Mean nearest-neighbour distance, shear modulus and bulk modulus of crystals of three elements

In this exercise we look at 9 crystals of three elements. Their mean nearest-neighbour distance, shear modulus and bulk modulus were calculated with r2SCAN, using the unnamed plane-wave code, and are listed in the table.

| crystal | structure | mean nearest-neighbour distance (Å) | shear modulus (GPa) | bulk modulus (GPa) |
|---|---|---|---|---|
| Mo2SiGe3 | Amm2 | 2.64 | 161.5 | 186 |
| ThMoB4 | Cmmm | 2.06 | 193.0 | 225 |
| Ta8Ni3Pt | P422 | 2.56 | 103.4 | 236 |
| Ga2SbP | Pmc2_1 | 2.44 | 43.5 | 67 |
| Mn2SiGe | P2_1 | 2.37 | 91.3 | 139 |
| Hg6Se5S | R3 | 2.62 | 13.3 | 50 |
| Cd4SO3 | Pm-3m | 2.46 | 48.4 | 121 |
| AlBP2 | P-4m2 | 2.12 | 82.1 | 117 |
| TiAl2O5 | Cmcm | 1.85 | 104.8 | 203 |

Looking at the bulk modulus column, the highest value belongs to Ta8Ni3Pt (236 GPa) and the lowest to Hg6Se5S (50 GPa). On the whole, the bulk modulus is higher where the shear modulus is higher. The tendency does not hold for Mo2SiGe3 and Ta8Ni3Pt: Mo2SiGe3 has the higher shear modulus, 161.5 GPa against 103.4 GPa, but a lower bulk modulus, 186 GPa against 236 GPa.